The table lists lattice parameter a and density for 10 crystals with the half-Heusler structure that contain tin, all computed with SevenNet-0 in SevenNet.

| crystal | a (Å) | density (g/cm³) |
|---|---|---|
| HfAgSn | 6.72 | 8.86 |
| HfPtSn | 6.54 | 11.69 |
| ErCuSn | 6.45 | 8.67 |
| ErAgSn | 6.73 | 8.60 |
| ErHgSn | 6.88 | 9.92 |
| ErAuSn | 6.71 | 10.62 |
| TiNiSn | 5.95 | 7.11 |
| LiMgSn | 6.43 | 3.75 |
| MnPtSn | 6.22 | 10.17 |
| LuCdSn | 6.86 | 8.35 |

There is no clear relation between the density and the lattice parameter a in this table.